We calculated the effective hole mass and minimum direct gap of 8 crystals that contain silicon. The method was r2SCAN. The program was GPAW 26.7.0. The results are collected in the table below. The structures used here were not relaxed with the same method. They were relaxed beforehand with PBE. The column with the mean atomic mass needs no calculation. You can get it from the formula alone.

| crystal | hole mass (mₑ) | minimum direct gap (eV) | mean atomic mass (u) |
|---|---|---|---|
| SiGeO4 (I4_1md) | 1.32 | 3.4 | 27.5 |
| TiSiO4 (I4_1md) | 1.62 | 2.0 | 23.3 |
| Si7Ge3 (Cm) | 0.18 | 1.0 | 41.4 |
| LiSiBO4 (I-4) | 2.29 | 7.6 | 15.7 |
| ZnSiN2 (R3m) | 0.65 | 1.0 | 30.4 |
| ZrSi5C6 (P3m1) | 0.83 | 1.2 | 25.3 |
| Zr3Si5C8 (P3m1) | 0.39 | 1.1 | 31.9 |
| Si11Ge (Cm) | 0.21 | 1.3 | 31.8 |

There is a tendency in the table. Crystals with a higher mean atomic mass generally show a smaller effective hole mass. It holds for most crystals, but not necessarily for all. Not every crystal follows this trend. Compare SiGeO4 with ZrSi5C6. SiGeO4 has the higher mean atomic mass of the two, 27.5 u against 25.3 u. Yet its effective hole mass is larger, 1.32 mₑ against 0.83 mₑ. The table contains 3 crystals that contain oxygen. For these, the mean effective hole mass comes to 1.74 mₑ. For all others it comes to 0.45 mₑ. Let us start with the effective hole mass. LiSiBO4 has the largest effective hole mass in the table, at 2.29 mₑ. Si7Ge3 has the smallest, at 0.18 mₑ.